## Crystals that contain oxygen: band gaps

Calculations with PBEsol in Quantum ESPRESSO supplied the band gaps for the 10 crystals that contain oxygen listed here. The geometries were not optimised in these calculations but taken from an earlier relaxation with PBE. The column for mean atomic mass stands apart from the others, since it is obtained from the formula alone.

| crystal | mean atomic mass (u) | band gap (eV) |
|---|---|---|
| TaO2 (rutile) | 71 | 0.00 |
| Cd2ClOF (Cmme) | 59 | 0.88 |
| Ba2ScTaO6 (P4/mmm) | 60 | 1.09 |
| NaLaZr2O6 (Fm-3m) | 44 | 2.63 |
| Ba2ScNbO6 (Fm-3m) | 51 | 2.67 |
| Ba2SrZr3O9 (P4/mmm) | 52 | 3.13 |
| Zr2HfO6 (P-3m1) | 51 | 3.33 |
| NaYZr2O6 (Amm2) | 39 | 3.37 |
| Sc3InO6 (R3) | 35 | 3.74 |
| Zr3GeO8 (I-42m) | 40 | 3.98 |

Among these crystals, Zr3GeO8 has the largest band gap, at 3.98 eV, and TaO2 the smallest, at 0.00 eV. As a rule, though not without exceptions, the mean atomic mass falls as the band gap rises. The trend fails for Ba2SrZr3O9 against NaLaZr2O6: Ba2SrZr3O9 leads in band gap (3.13 eV against 2.63 eV), but its mean atomic mass is higher (52 u against 44 u). A mean band gap of 3.29 eV is found for the 5 entries that contain zirconium, compared with 1.68 eV for the rest.